Crystals that contain hafnium: formation energy, volume per atom and density

Here are formation energy, volume per atom and density for 10 crystals that contain hafnium. The calculations used SevenNet-0 and were carried out in SevenNet. Unlike the other columns, the mean atomic mass needs no calculation. It is fixed by the formula.

```
crystal      structure  formation energy (eV/atom)  volume per atom (Å³)  density (g/cm³)  mean atomic mass (u)
HfRhSn           P-62m                     -0.5663                  19.2           11.521                   133
HfNi2Si2        I4/mmm                     -0.7783                  13.6            8.602                    70
Hf2Ti2NbC4N       Imm2                     -1.0543                  11.3            8.929                    61
Hf2GeN4            R3m                     -1.0932                  12.4            9.316                    69
ZrHf3Se8          Pmm2                     -1.1514                  23.6            7.389                   105
Hf2NbN2            R3m                     -1.3459                  13.5           11.764                    96
Hf2CO             R-3m                     -1.7907                  12.0           13.290                    96
Hf2SnO6          P-3m1                     -2.8184                  11.2            9.453                    64
HfTiTaO6          Imm2                     -2.9756                  10.3            9.007                    56
Sr2HfTiO6       P4/mbm                     -3.2991                  13.1            6.330                    50
```

A higher mean atomic mass tends to go with a larger volume per atom. Compare Hf2SnO6 with Sr2HfTiO6. The mean atomic mass of Hf2SnO6, 64 u, is higher than the 50 u of Sr2HfTiO6. The volume per atom of Hf2SnO6, 11.2 Å³, is smaller than the 13.1 Å³ of Sr2HfTiO6. This goes against the tendency. For the 4 crystals that contain oxygen, the volume per atom averages 11.7 Å³. For all others it averages 15.6 Å³.